All values below come from PBE calculations in the unnamed plane-wave code and give the work function and mean nearest-neighbour distance of 12 films that contain oxygen.

| crystal | crystal structure | film | work function (eV) | mean nearest-neighbour distance (Å) |
|---|---|---|---|---|
| Sr4As2O(100) | – | 7 Å, Sr at the surface | 2.93 | 2.753 |
| Sr8Ca4As6O3(100) | – | 7 Å, Ca at the surface | 3.12 | 2.743 |
| Sr8Pb4As6O3(100) | – | 7 Å, Pb at the surface | 3.31 | 2.714 |
| SrEuO2(110) | P4/mmm | 5.1 Å | 2.13 | 2.389 |
| Y2BiO2(100) | I4/mmm | 3.9 Å | 4.58 | 2.371 |
| SrZn2CdO4(110) | – | 9 Å, Sr at the surface | 2.49 | 2.175 |
| Ti2O(10-10) | CdI2 type | 15.5 Å | 3.62 | 2.100 |
| SrRuO3(001) | Pnma | 8.4 Å | 4.45 | 2.060 |
| Ti2O3(0001) | R-3c | 9.3 Å | 3.19 | 1.945 |
| CoAgO2(11-20) | P6_3/mmc | 4.3 Å | 4.61 | 1.905 |
| TiNbO4(100) | I-4m2 | 7.8 Å | 3.79 | 1.889 |
| CoPdO2(10-10) | R-3m | 4.1 Å | 5.75 | 1.867 |

Across the table, mean nearest-neighbour distances and work functions mostly move in opposite directions. Compare Y2BiO2(100) with Ti2O3(0001): the mean nearest-neighbour distance of Y2BiO2(100) is larger at 2.371 Å (against 1.945 Å), but its work function of 4.58 eV is larger than the 3.19 eV of Ti2O3(0001). The crystals SrEuO2(110) and Y2BiO2(100) have nearly the same mean nearest-neighbour distance, 2.389 Å and 2.371 Å, but clearly different work functions, 2.13 eV and 4.58 eV.